The effective hole mass, minimum optical phonon frequency and lattice parameter a of crystals of space group I4_1/a

In this section we look at 9 crystals of space group I4_1/a, whose effective hole mass, minimum optical phonon frequency and lattice parameter a were calculated with PBEsol in the unnamed plane-wave code and are given in the table below.

| crystal | hole mass (mₑ) | min. optical phonon at Γ (cm⁻¹) | a (Å) |
|---|---|---|---|
| LaNbSe4 | 0.80 | 16 | 6.647 |
| LaNbS4 | 1.00 | 41 | 6.362 |
| Li4AsH | 0.98 | 70 | 5.335 |
| NbBiO4 | 1.26 | 71 | 5.306 |
| Li4PH | 1.30 | 99 | 5.274 |
| LuNbO4 | 1.92 | 100 | 5.114 |
| ScNbO4 | 1.70 | 104 | 4.976 |
| Li4HN | 2.45 | 174 | 4.811 |
| ZnMoO4 | 3.13 | −76 | 4.785 |

Of the crystals in the table, ZnMoO4 has the largest effective hole mass, 3.13 mₑ, and LaNbSe4 the smallest, 0.80 mₑ. The table suggests that the lattice parameter a generally runs against the effective hole mass: crystals whose effective hole mass is larger mostly have a lattice parameter a that is smaller. The tendency does not hold for LaNbS4 and Li4AsH. With a larger effective hole mass (1.00 mₑ against 0.98 mₑ), LaNbS4 still has a larger lattice parameter a (6.362 Å against 5.335 Å). As we read down the table of phonon frequencies, we should keep in mind that a negative value denotes an imaginary frequency, and that this signals an unstable structure in the form considered.